Here are 6 crystals of space group P-3m1 that contain sulfur with their elastic constant C33 and lattice parameter c, calculated with r2SCAN+rVV10 using the unnamed code. Only the mean atomic mass is not a result of the calculations, since it follows from the formula.

```
crystal,C33 (GPa),mean atomic mass (u),c (Å)
MnGa2S4,53,46,12.2508
Ga2CoS4,55,47,11.9593
NbSnS4,36,57,11.8240
Ga2SeS,36,63,15.8280
PtSnS4,27,74,11.2102
In2SeS,36,85,16.5962
```

Looking at elastic constant C33, Ga2CoS4 comes out highest at 55 GPa and PtSnS4 lowest at 27 GPa. Crystals with a higher elastic constant C33 mostly have a lower mean atomic mass, though not in every case. Ga2CoS4 doesn't follow this. Its elastic constant C33 is higher than that of MnGa2S4 (55 GPa against 53 GPa), yet its mean atomic mass, 47 u, is higher than the 46 u of MnGa2S4. Averaged over the 3 crystals that contain gallium, the elastic constant C33 comes to 48 GPa. For the rest it is 33 GPa.